For 17 crystals of space group Pm that contain phosphorus, the table gives the mean nearest-neighbour distance, density, Young's modulus and bulk modulus as calculated with MACE-MPA-0+D3(BJ) in MACE.

| crystal | mean nearest-neighbour distance (Å) | density (g/cm³) | Young's modulus (GPa) | bulk modulus (GPa) |
|---|---|---|---|---|
| Al7Ga2InP10 | 2.3642 | 3.017 | 108 | 94 |
| Al2Ga2InP5 | 2.3747 | 3.610 | 104 | 87 |
| Al4Ga2As3P3 | 2.3801 | 3.647 | 102 | 90 |
| Al2Ga5InSb2P6 | 2.4009 | 4.346 | 75 | 72 |
| Ga5InAs3P3 | 2.4013 | 4.831 | 96 | 77 |
| Al2GaIn2P5 | 2.4051 | 3.765 | 104 | 89 |
| Al4GaIn5P10 | 2.4149 | 3.844 | 94 | 83 |
| AlGa2InSbP3 | 2.4184 | 4.408 | 77 | 72 |
| In7BAs2P6 | 2.4283 | 4.868 | 69 | 71 |
| Al3GaIn4As2P6 | 2.4382 | 4.178 | 77 | 78 |
| Ga4Sb2AsP | 2.4611 | 5.234 | 87 | 67 |
| Al2GaIn5Sb2P6 | 2.4953 | 4.600 | 59 | 67 |
| Al2Ga2Sb3P | 2.5066 | 4.617 | 76 | 63 |
| AlIn7As2P6 | 2.5190 | 4.700 | 72 | 71 |
| GaIn7As2P6 | 2.5225 | 4.855 | 72 | 70 |
| GaIn5As3P3 | 2.5291 | 5.067 | 67 | 66 |
| GaIn5As5P | 2.5588 | 5.334 | 60 | 61 |

The Young's modulus ranges from 59 GPa for Al2GaIn5Sb2P6 to 108 GPa for Al7Ga2InP10. Crystals with a higher bulk modulus mostly have a higher Young's modulus as well. Compare Al2Ga5InSb2P6 with Ga4Sb2AsP: the bulk modulus is 72 GPa and 67 GPa, so Al2Ga5InSb2P6 has the higher bulk modulus. The Young's modulus of Al2Ga5InSb2P6 (75 GPa) is nevertheless lower than that of Ga4Sb2AsP (87 GPa). Likewise, In7BAs2P6 has a higher bulk modulus than Al2Ga2Sb3P (71 GPa vs. 63 GPa) and nevertheless a lower Young's modulus (69 GPa vs. 76 GPa). Ga4Sb2AsP and GaIn5As3P3 have nearly the same bulk modulus (67 GPa and 66 GPa) but clearly different values of Young's modulus (87 GPa and 67 GPa).